Comparison of point defects in crystals that contain zinc by defect formation energy, maximum shift of a host atom and outward shift of the neighbours

For 11 point defects in crystals that contain zinc, the table gives the defect formation energy, maximum shift of a host atom and outward shift of the neighbours. These are calculated values, obtained with PET-OMat-S in UPET 0.3.1.

```
crystal        crystal structure                                                                       defect  defect formation energy (eV)  max. shift of a host atom (Å)  mean outward shift of neighbours (Å)
ZnCd5Te5S                   P3m1                             S-on-Te antisite (site 2 of 5), cell of 36 atoms                          0.02                            0.2                                  -0.2
HfZn2                cubic Laves                                                 Zn vacancy, cell of 23 atoms                          1.36                            0.1                                  -0.1
ZnCdSeS                   Pmc2_1                                                 Zn vacancy, cell of 31 atoms                          3.42                            0.3                                  -0.1
Na2MnZnSb2                 P-4m2                                                 Zn vacancy, cell of 23 atoms                          0.69                            0.1                                  -0.1
ZnS                       P6_3mc                                   Zn vacancy (site 2 of 4), cell of 47 atoms                          2.13                            0.1                                   0.0
MgZn3O4                      R3m                                          Zn-on-Mg antisite, cell of 32 atoms                          2.34                            0.0                                   0.0
Li3Zn2SbO6                  C2/m                                          Li-on-Zn antisite, cell of 36 atoms                         -0.52                            0.2                                   0.0
ZnCd2Hg3Te3S3                 Cm                            Te-on-Hg antisite (site 2 of 2), cell of 36 atoms                          1.37                            0.2                                   0.1
ZnCdSe2                      R3m  Cd-on-Zn antisite, +2% biaxial strain in the (0001) plane, cell of 28 atoms                          0.09                            0.2                                   0.2
ZnCdO2                      P3m1                            Cd-on-Zn antisite (site 2 of 2), cell of 32 atoms                          0.80                            0.2                                   0.2
Zn5CdSe2S4                  P3m1                            Se-on-Zn antisite (site 5 of 5), cell of 36 atoms                          3.35                            0.2                                   0.2
```

- At 3.42 eV, the Zn vacancy in ZnCdSeS tops the table in defect formation energy, while the Li-on-Zn antisite in Li3Zn2SbO6 sits at the bottom with -0.52 eV.
- Within this table, the defect formation energy and the outward shift of the neighbours look unrelated.
- Although the defect formation energy of the Zn vacancy in HfZn2 (1.36 eV) nearly matches that of the Te-on-Hg antisite in ZnCd2Hg3Te3S3 (1.37 eV), the outward shift of the neighbours of the Zn vacancy in HfZn2 is -0.1 Å, well away from the 0.1 Å of the Te-on-Hg antisite in ZnCd2Hg3Te3S3.
- A mean defect formation energy of 2.06 eV is found for the 5 crystals that contain sulfur, against 0.79 eV for the remaining ones.